Calculated shear modulus, formation energy and bulk modulus of crystals that contain phosphorus

For 8 crystals that contain phosphorus, the shear modulus, formation energy and bulk modulus were calculated with PET-MAD-S 1.6+D3(BJ). The calculations were run in UPET, and the results are collected in the table below.

| crystal | structure | shear modulus (GPa) | formation energy (eV/atom) | bulk modulus (GPa) |
|---|---|---|---|---|
| SnPI | Cm | 12.75 | -0.092 | 25.95 |
| Al3InSbAsP2 | Pmm2 | 34.74 | -0.448 | 66.17 |
| Al4SbAsP2 | Pmm2 | 39.06 | -0.513 | 69.15 |
| Zn2PBr | P3m1 | 17.69 | -0.545 | 39.23 |
| Al4AsP3 | I2_12_12_1 | 45.83 | -0.683 | 78.63 |
| Al2InP3 | I-4m2 | 40.63 | -0.583 | 76.74 |
| LuAgPF | R3m | 39.86 | -1.737 | 95.50 |
| CdHgPCl | R3m | 9.99 | -0.383 | 35.26 |

Crystals with a higher formation energy tend to have a lower bulk modulus. The tendency does not hold for Al3InSbAsP2 and Zn2PBr: Al3InSbAsP2 has the higher formation energy, -0.448 eV/atom against -0.545 eV/atom, but a higher bulk modulus, 66.17 GPa against 39.23 GPa. The formation energy ranges from -1.737 eV/atom for LuAgPF to -0.092 eV/atom for SnPI.